Calculations with CHGNet 0.3.0 in the chgnet package provided the volume per atom, lattice parameter b and lattice parameter c of the 7 crystals of space group P2/c collected in the following table. The column for mean atomic mass is derived from the composition of each crystal rather than from the calculations.

```json
[
  {"crystal": "NbMnO4", "volume per atom (Å³)": 11.470, "b (Å)": 5.78, "mean atomic mass (u)": 35.3, "c (Å)": 5.05},
  {"crystal": "ZnTeO4", "volume per atom (Å³)": 11.626, "b (Å)": 5.75, "mean atomic mass (u)": 42.8, "c (Å)": 5.13},
  {"crystal": "NbInO4", "volume per atom (Å³)": 12.651, "b (Å)": 5.88, "mean atomic mass (u)": 45.3, "c (Å)": 5.24},
  {"crystal": "DyTaO4", "volume per atom (Å³)": 12.601, "b (Å)": 5.53, "mean atomic mass (u)": 67.9, "c (Å)": 5.36},
  {"crystal": "GdTaO4", "volume per atom (Å³)": 13.012, "b (Å)": 5.61, "mean atomic mass (u)": 67.0, "c (Å)": 5.41},
  {"crystal": "ZrGeO4", "volume per atom (Å³)": 12.711, "b (Å)": 5.53, "mean atomic mass (u)": 38.0, "c (Å)": 5.65},
  {"crystal": "TiVSi4", "volume per atom (Å³)": 13.402, "b (Å)": 4.72, "mean atomic mass (u)": 35.2, "c (Å)": 5.88}
]
```

- In general, the lattice parameter b tends to be smaller where the lattice parameter c is larger.
- One deviation concerns NbInO4 and NbMnO4. The lattice parameter c is larger for NbInO4, at 5.24 Å against 5.05 Å, but the lattice parameter b of NbInO4, 5.88 Å, is larger than that of NbMnO4, 5.78 Å.
- The values of the lattice parameter b span the interval between 4.72 Å, found for TiVSi4, and 5.88 Å, found for NbInO4.